Crystals of space group P3m1: density and volume per atom

For 13 crystals of space group P3m1, I calculated density and volume per atom with WC in SIESTA, and the table collects them. The column for mean atomic mass doesn't depend on the calculations at all, only on the formula.

```
crystal,density (g/cm³),volume per atom (Å³),mean atomic mass (u)
CuAuI2,7.01,30.4,128.6
GaInAs2,5.34,26.0,83.6
MgZnCdSe3,4.68,26.0,73.2
Ga3SbAs2,5.28,25.2,80.1
Mg8Se3S5,2.52,24.4,37.0
GeSnC,6.07,18.5,67.8
CsRbHfF6,5.34,17.6,56.8
AlGa2SbAs2N2,5.57,17.4,58.3
In2NiCu2Au,11.08,15.3,102.1
InCu7Ag2Sn2,9.39,14.9,84.4
NbWC,12.21,13.1,96.3
NbVC,6.99,12.3,52.0
Al4B4As3N5,4.03,11.5,27.9
```

Mostly, the crystals with a higher mean atomic mass also show a higher density. An exception shows up with Ga3SbAs2, whose mean atomic mass of 80.1 u is higher than that of NbVC (52.0 u). Its density, 5.28 g/cm³, is nonetheless lower than the 6.99 g/cm³ of NbVC.

More room per atom is the whole story here. Ga3SbAs2 has 25.2 Å³ per atom and NbVC only 12.3 Å³, so even with heavier atoms Ga3SbAs2 ends up less dense. The same thing happens with GaInAs2 and GeSnC. Although GaInAs2 has a higher mean atomic mass (83.6 u vs. 67.8 u), its density is lower, with 5.34 g/cm³ for GaInAs2 against 6.07 g/cm³ for GeSnC. It may look odd that GaInAs2 is less dense than GeSnC when its atoms are heavier. The explanation is the room they take up, 26.0 Å³ per atom against 18.5 Å³, and density is the mass divided by exactly that volume. NbWC has the highest density here (12.21 g/cm³), and Mg8Se3S5 the lowest (2.52 g/cm³).